# A table of Young's modulus, Poisson's ratio and bulk modulus for crystals that contain niobium

Here we look at 8 crystals that contain niobium. For each one, the table gives the Young's modulus, Poisson's ratio and bulk modulus as calculated with PET-OMAD-S using UPET.

```json
[
  {"crystal": "Ti6TaNb5Al12", "structure": "I4mm", "Young's modulus (GPa)": 146.5, "Poisson's ratio": 0.30, "bulk modulus (GPa)": 123},
  {"crystal": "NbInO4", "structure": "P2/c", "Young's modulus (GPa)": 164.5, "Poisson's ratio": 0.34, "bulk modulus (GPa)": 168},
  {"crystal": "Ti6Ta5NbAl12", "structure": "I4/mmm", "Young's modulus (GPa)": 167.0, "Poisson's ratio": 0.29, "bulk modulus (GPa)": 130},
  {"crystal": "Nb2Fe2SbAs", "structure": "P-4m2", "Young's modulus (GPa)": 206.1, "Poisson's ratio": 0.30, "bulk modulus (GPa)": 171},
  {"crystal": "Ta5NbC3", "structure": "P31m", "Young's modulus (GPa)": 272.2, "Poisson's ratio": 0.30, "bulk modulus (GPa)": 223},
  {"crystal": "NbAl2Ru3", "structure": "P-3m1", "Young's modulus (GPa)": 285.4, "Poisson's ratio": 0.28, "bulk modulus (GPa)": 218},
  {"crystal": "HfNb2CN2", "structure": "P3m1", "Young's modulus (GPa)": 361.7, "Poisson's ratio": 0.27, "bulk modulus (GPa)": 265},
  {"crystal": "NbN", "structure": "I4_1md", "Young's modulus (GPa)": 457.0, "Poisson's ratio": 0.24, "bulk modulus (GPa)": 294}
]
```

A quick scan shows that the bulk modulus ranges from 123 GPa for Ti6TaNb5Al12 up to 294 GPa for NbN. Next, compare bulk modulus and Young's modulus. In this table, a higher bulk modulus usually goes along with a higher Young's modulus. Exceptions do occur, such as NbInO4 compared with Ti6Ta5NbAl12. With 168 GPa against 130 GPa, NbInO4 has the higher bulk modulus, but its Young's modulus (164.5 GPa) is lower than that of Ti6Ta5NbAl12 (167.0 GPa).